Table of mean nearest-neighbour distance and maximum zone-centre phonon frequency without LO shift for crystals that contain sodium

Here you find 11 crystals that contain sodium with their mean nearest-neighbour distance and maximum zone-centre phonon frequency without LO shift, each calculated with PET-OMAD-S in UPET 0.3.1.

| crystal | mean nearest-neighbour distance (Å) | max. phonon at Γ, no LO shift (cm⁻¹) |
|---|---|---|
| KNa2 (P6_3/mmc) | 3.8630 | 138.27 |
| NaSrSb (half-Heusler) | 3.2733 | 138.46 |
| KNaTe (P4/nmm) | 3.2428 | 185.33 |
| Rb5NaSe3 (P-62m) | 3.1343 | 229.24 |
| Na2InAgP2 (P-4m2) | 2.7595 | 283.55 |
| NaLiSc2Se4 (P4/mmm) | 2.6656 | 309.33 |
| NaAuCl2 (Amm2) | 2.6325 | 199.67 |
| Na3PSe3 (P2_13) | 2.5846 | 347.79 |
| NaAlS2 (I-42d) | 2.3868 | 444.27 |
| Na2O (Pn-3m) | 2.1637 | 438.31 |
| NaO (P4_2/mmc) | 2.1107 | 409.30 |

KNa2 has the largest mean nearest-neighbour distance in the table, 3.8630 Å, and NaO has the smallest, 2.1107 Å. In general, a higher maximum zone-centre phonon frequency without LO shift goes with a smaller mean nearest-neighbour distance in this table. Na2InAgP2 does not fit this tendency: its maximum zone-centre phonon frequency without LO shift is higher than that of NaAuCl2 (283.55 cm⁻¹ against 199.67 cm⁻¹), yet its mean nearest-neighbour distance is larger, 2.7595 Å against 2.6325 Å.